### Computed volume per atom and density for crystals that contain oxygen

For 17 crystals that contain oxygen, we calculated volume per atom and density with PET-OMat-S in UPET. The results are in the table. The mean atomic mass is not a calculated result. It follows from the formula.

| crystal | volume per atom (Å³) | density (g/cm³) | mean atomic mass (u) |
|---|---|---|---|
| TaPb2BiO6 (Fm-3m) | 15.84 | 9.439 | 90 |
| MoPbO4 (Cmmm) | 15.13 | 6.714 | 61 |
| OsO3 (ReO3 type) | 13.42 | 7.369 | 60 |
| LaYO3 (Pnma) | 15.46 | 5.925 | 55 |
| ZrHf2GeO8 (Amm2) | 11.25 | 7.979 | 54 |
| La4Ni3O10 (I4/mmm) | 12.37 | 7.042 | 52 |
| Ce2ZrO6 (P-3m1) | 12.77 | 6.754 | 52 |
| ZrHf2SiO8 (Imm2) | 11.57 | 7.229 | 50 |
| BaGa2SnO6 (R32) | 12.45 | 6.554 | 49 |
| ZrHfNb2O8 (Pmm2) | 11.19 | 7.214 | 49 |
| Zr3HfO8 (R-3m) | 11.10 | 7.236 | 48 |
| HfTiNbMoO8 (P2) | 13.47 | 5.581 | 45 |
| VSi2BiO8 (I-4m2) | 11.37 | 5.403 | 37 |
| MgZnCuO3 (P3m1) | 12.10 | 4.603 | 34 |
| HfSi3O8 (Cmmm) | 9.18 | 5.888 | 33 |
| ZrTi2VO8 (C222) | 12.39 | 4.086 | 30 |
| CaMnO3 (cubic perovskite) | 10.95 | 4.336 | 29 |

Across the table, the volume per atom ranges from 9.18 Å³ for HfSi3O8 to 15.84 Å³ for TaPb2BiO6. Where the volume per atom is larger, the mean atomic mass is usually higher too. HfTiNbMoO8 is an exception. Its volume per atom is larger than that of ZrHf2GeO8 (13.47 Å³ against 11.25 Å³), but its mean atomic mass is lower (45 u against 54 u).